### Films that contain tin: calculated band gap, surface energy, mean nearest-neighbour distance and density of states near the Fermi level

The values of band gap, surface energy, mean nearest-neighbour distance and density of states near the Fermi level below were calculated, not measured. They cover 15 films that contain tin and were obtained with r2SCAN in VASP 6.6.1.

```
crystal,crystal structure,film,band gap (eV),surface energy (J/m²),mean nearest-neighbour distance (Å),DOS within 0.2 eV of the Fermi level (states/eV per atom)
Cu3Sn(0001),P6_3/mmc,8.5 Å,0.00,1.02,2.6024,0.27
PtSn4(110),Ccce,8.4 Å,0.00,0.58,2.7001,0.46
Mg2Cu2SnSb(100),Pmn2_1,4.3 Å,0.00,0.88,2.5721,0.35
CoCuSn2(10-10),P-3m1,3.4 Å,0.00,0.92,2.5627,0.55
NiAuSn(001),I4/mmm,12.5 Å,0.00,0.73,2.6619,0.67
Ge2Sn3(100),P4/mbm,8.0 Å,0.00,0.33,2.7850,0.36
GaSnTe2(110),P4/mmm,15.2 Å,0.00,0.19,2.9909,0.46
AuSn4(001),Ccce,9.8 Å,0.00,0.44,2.7871,0.40
LiMgPdSn(110),F-43m,9.1 Å,0.00,0.89,2.7155,0.32
Ni3Sn4(001),C2/m,15.0 Å,0.00,0.99,2.5597,0.54
PdSn4(110),Ccce,11.2 Å,0.00,0.55,2.7220,0.37
AuSn(110),CsCl type,9.9 Å,0.00,0.39,2.9559,0.43
RhSn(001),P2_13,5.1 Å,0.00,1.05,2.6385,0.49
Ag3Sn(100),Pmmn,9.6 Å,0.00,0.67,2.9313,0.27
SrSnP(110),P4/nmm,9.2 Å,0.00,0.42,2.6489,0.22
```

The surface energy and the mean nearest-neighbour distance tend to move in opposite directions. The tendency does not hold for Ag3Sn(100) and SrSnP(110). Ag3Sn(100) has a higher surface energy (0.67 J/m² vs. 0.42 J/m²). Its mean nearest-neighbour distance is nonetheless larger (2.9313 Å vs. 2.6489 Å). A further exception is RhSn(001) compared with CoCuSn2(10-10). The surface energy of RhSn(001) is higher: 1.05 J/m² versus 0.92 J/m². Its mean nearest-neighbour distance is still larger: 2.6385 Å versus 2.5627 Å. The mean nearest-neighbour distance ranges from 2.5597 Å for Ni3Sn4(001) to 2.9909 Å for GaSnTe2(110).